Below are 9 films that contain tin with their electron affinity, minimum direct gap and ionisation energy. All values were calculated in GPAW at the WC level. All crystal structures had first been relaxed with r2SCAN.

```
crystal	crystal structure	film	electron affinity (eV)	minimum direct gap (eV)	ionisation energy (eV)
SnSiO4(010)	P2_12_12	9.8 Å	5.1	1.8	6.90
Sr2TiSnO6(100)	I4/m	11.2 Å	3.7	2.7	6.34
Rb2SnBr6(111)	Fm-3m	12.3 Å	4.8	1.4	6.24
TiSnS4(110)	Imma	7.5 Å	5.6	0.6	6.17
Si3GeSn2(11-20)	P3m1	4.1 Å, H-capped	3.0	2.0	4.93
ZnSnAs2(110)	I-42d	8.3 Å	4.4	0.8	4.88
GeSnTeSe(11-20)	R3m	4.2 Å	3.9	1.3	4.77
Sn3Te2Se(11-20)	P-3m1	8.7 Å	3.8	0.7	4.49
Si4GeSn(010)	Imm2	18.0 Å, H-capped	3.8	0.3	4.08
```

Sr2TiSnO6(100) has the largest minimum direct gap, at 2.7 eV. Si4GeSn(010) has the smallest, at 0.3 eV. In crystals whose minimum direct gap is larger, the ionisation energy is mostly higher. GeSnTeSe(11-20) goes against this: its minimum direct gap is larger than that of TiSnS4(110) (1.3 eV against 0.6 eV), yet its ionisation energy of 4.77 eV is lower than the 6.17 eV of TiSnS4(110).